Computed volume per atom, band gap on the k-point mesh, formation energy and net spin moment per atom of crystals of four elements

The table lists the volume per atom, band gap on the k-point mesh, formation energy and net spin moment per atom of 9 crystals of four elements, calculated with PBE+U in VASP. Zero stands for any gap under 0.1 eV.

| crystal | structure | volume per atom (Å³) | gap on the k-point mesh (eV) | formation energy (eV/atom) | net moment per atom (μB) |
|---|---|---|---|---|---|
| Cs4MnPd3F12 | R-3m | 18.57 | 0.99 | −2.325 | 0.15 |
| LiCrHgF6 | P-31c | 13.14 | 2.56 | −2.657 | 0.33 |
| Na3LiFeO3 | Cc | 14.13 | 1.96 | −1.654 | 0.00 |
| MgCdFeF6 | C2/c | 13.31 | 2.13 | −2.961 | 0.44 |
| GaNiBO4 | Pnma | 9.35 | 3.82 | −2.184 | 0.00 |
| Rb2Co2Bi2O7 | C2/m | 20.70 | 1.30 | −1.536 | 0.00 |
| CaCo2B2O7 | R3c | 14.22 | 0.32 | −2.271 | 0.17 |
| KZnCrF6 | Imma | 15.82 | 3.25 | −2.937 | 0.33 |
| RbAl8Ni3O17 | R3m | 11.29 | 0.00 | −2.701 | 0.10 |

A larger net spin moment per atom tends to go with a lower formation energy. CaCo2B2O7 breaks the pattern relative to RbAl8Ni3O17. Its net spin moment per atom is larger (0.17 μB against 0.10 μB), and still its formation energy is higher (−2.271 eV/atom against −2.701 eV/atom). We split the table: the 4 crystals that contain fluorine average 0.31 μB in net spin moment per atom, the others 0.05 μB.